For 8 films that contain nitrogen, the surface energy, band gap and density of states near the Fermi level were calculated in VASP with PBEsol, and the table collects the results.

```
crystal         crystal structure    film  surface energy (J/m²)  band gap (eV)  DOS within 0.2 eV of the Fermi level (states/eV per atom)
Ti3AlN4(11-20)               P3m1   4.8 Å                   1.70           0.00                                                        0.4
Zr3CN2(001)                I4/mmm  13.8 Å                   1.37           0.00                                                        0.3
WMoN2(100)                   Imm2   8.5 Å                   2.15           0.00                                                        0.6
Ti3CN2(010)                  Immm   4.2 Å                   1.73           0.00                                                        0.4
ZrV2N3(10-10)               P-3m1   7.8 Å                   2.15           0.00                                                        0.6
Zr5C2N3(100)                 C2/m   7.3 Å                   2.11           0.00                                                        0.3
TaNb2CN2(001)                Immm   9.4 Å                   1.99           0.00                                                        0.6
TiMo3CN(010)                 Imm2   6.4 Å                   2.25           0.00                                                        0.6
```

On the whole, the surface energy rose with the density of states near the Fermi level, though not in every case. A counterexample was Ti3AlN4(11-20) compared with Zr5C2N3(100). Its density of states near the Fermi level of 0.4 states/eV per atom exceeded the 0.3 states/eV per atom of Zr5C2N3(100), but its surface energy of 1.70 J/m² was lower than the 2.11 J/m² of Zr5C2N3(100). At the top of the range in surface energy stood TiMo3CN(010) with 2.25 J/m², and at the bottom Zr3CN2(001) with 1.37 J/m².